This table holds calculated values of formation energy and net spin moment per atom for 6 crystals that contain copper. The calculations used PBE and were run in VASP.

| crystal | structure | formation energy (eV/atom) | net moment per atom (μB) |
|---|---|---|---|
| CoCuAgPt | Pmmm | 0.155 | 0.539 |
| Co2Cu2Si | Ccc2 | 0.045 | 0.428 |
| Li4MnCuO4 | P2/m | -1.523 | 0.400 |
| Al4CdCuO8 | F-43m | -2.336 | 0.071 |
| NiCuS2 | P-6m2 | -0.169 | 0.025 |
| Fe2CuPd3C | Fd-3m | 0.242 | 0.000 |

The formation energy and the net spin moment per atom show no clear relation in this table. Of all entries, Fe2CuPd3C has the highest formation energy, 0.242 eV/atom, and Al4CdCuO8 the lowest, -2.336 eV/atom.